# A table of formation energy, minimum optical phonon frequency and Young's modulus for crystals that contain scandium

To get a feel for how such data can be read, we start from a table of 10 crystals that contain scandium. Their formation energy, minimum optical phonon frequency and Young's modulus were calculated with PBEsol in Quantum ESPRESSO. The values of mean atomic mass are not outcomes of the calculations but follow from the formula of each crystal.

| crystal | structure | mean atomic mass (u) | formation energy (eV/atom) | min. optical phonon at Γ (cm⁻¹) | Young's modulus (GPa) |
|---|---|---|---|---|---|
| ScAlN2 | P4/mmm | 25.0 | -1.5651 | 192 | 423.4 |
| Y2Sc3N5 | Immm | 38.3 | -1.9708 | 140 | 341.1 |
| Sc2InN3 | P-3m1 | 41.1 | -1.3282 | 120 | 310.5 |
| YSc2AlN4 | Cm | 32.7 | -1.7351 | 179 | 300.2 |
| ScIn2N3 | P-3m1 | 52.8 | -0.5987 | 107 | 276.7 |
| ScTaO4 | Pnc2 | 48.3 | -3.2646 | 134 | 196.7 |
| Sc2AlN3 | I-4m2 | 26.5 | -1.5740 | 174 | 144.2 |
| ScGaN2 | P-4m2 | 35.7 | -1.0827 | 194 | 139.3 |
| La3ScN | Pm-3m | 95.1 | -0.5380 | 75 | 87.4 |
| Sc2TeS2 | Immm | 56.3 | -1.7215 | 49 | 81.0 |

Reading down the column, we find that the minimum optical phonon frequency is highest for ScGaN2, at 194 cm⁻¹, and lowest for Sc2TeS2, at 49 cm⁻¹. The mean atomic mass and the minimum optical phonon frequency generally move in opposite directions here: where the mean atomic mass is higher, the minimum optical phonon frequency is usually lower. Not every pair follows the trend, however. ScGaN2 has a higher mean atomic mass than Sc2AlN3, with 35.7 u compared with 26.5 u, but its minimum optical phonon frequency of 194 cm⁻¹ is higher than the 174 cm⁻¹ of Sc2AlN3.